**Calculated density of states near the Fermi level and formation energy for crystals that contain vanadium**

Here we list density of states near the Fermi level and formation energy for 10 crystals that contain vanadium. The calculations used r2SCAN and were run in the unnamed plane-wave code.

| crystal | DOS within 0.2 eV of the Fermi level (states/eV per atom) | formation energy (eV/atom) |
|---|---|---|
| Ti2V2WMo (C2/m) | 1.16 | -0.0131 |
| VMoSi2C4 (P3m1) | 0.44 | -0.0176 |
| V7Mn (I4/mmm) | 1.36 | -0.0375 |
| VSb2 (I4/mcm) | 0.71 | -0.0590 |
| TaVSi (P4/nmm) | 0.70 | -0.2132 |
| VCoSi2 (Pmmm) | 0.74 | -0.2689 |
| TaVMoC2 (R3m) | 0.61 | -0.4723 |
| NbVC (P3m1) | 0.41 | -0.5473 |
| TiNbVN3 (I4mm) | 0.59 | -1.3964 |
| VWO5 (Amm2) | 0.19 | -2.3393 |

As a rule of thumb, a higher formation energy comes with a higher density of states near the Fermi level in this table. Some crystals do not follow it. The trend does not hold for VMoSi2C4 and VCoSi2. Formation energy: -0.0176 eV/atom for VMoSi2C4, -0.2689 eV/atom for VCoSi2. Density of states near the Fermi level: 0.44 states/eV per atom for VMoSi2C4, 0.74 states/eV per atom for VCoSi2. So VMoSi2C4 has the higher formation energy, but its density of states near the Fermi level is lower. The formation energy is highest for Ti2V2WMo and lowest for VWO5. The values are -0.0131 eV/atom and -2.3393 eV/atom.